This table covers 17 crystals of the Cu3Au type. It gives their Young's modulus and lattice parameter a, calculated with EAM. The program was LAMMPS.

| crystal | Young's modulus (GPa) | a (Å) |
|---|---|---|
| AlCo3 | 389 | 3.40 |
| NiPt3 | 204 | 3.81 |
| AlNi3 | 189 | 3.53 |
| CoPd3 | 170 | 3.82 |
| AlPt3 | 169 | 3.92 |
| FePd3 | 160 | 3.83 |
| Co3Pd | 158 | 3.66 |
| Co3Ag | 143 | 3.72 |
| TiPt3 | 133 | 3.96 |
| FeAu3 | 129 | 3.96 |
| CoAu3 | 118 | 3.96 |
| NiAg3 | 110 | 3.99 |
| TiAg3 | 85 | 4.11 |
| Ti3Ag | 84 | 4.16 |
| MgAu3 | 77 | 4.13 |
| Al3Ag | 75 | 4.06 |
| Cu3Au | 68 | 3.75 |

Of all entries, AlCo3 has the highest Young's modulus: 389 GPa. At the other end is Cu3Au, with 68 GPa. There is a negative tendency. Where the lattice parameter a is larger, the Young's modulus is mostly lower. Not every pair fits. For TiPt3 the lattice parameter a is 3.96 Å and the Young's modulus is 133 GPa. For Cu3Au they are 3.75 Å and 68 GPa. The Young's modulus of TiPt3 is higher, although its lattice parameter a is larger. NiPt3 and Co3Pd form a further exception. With 3.81 Å, NiPt3 has a larger lattice parameter a than Co3Pd with 3.66 Å. But the Young's modulus of NiPt3 is higher: 204 GPa for NiPt3, 158 GPa for Co3Pd. Split the table. The 4 crystals that contain aluminium average 206 GPa in Young's modulus. The others average 126 GPa.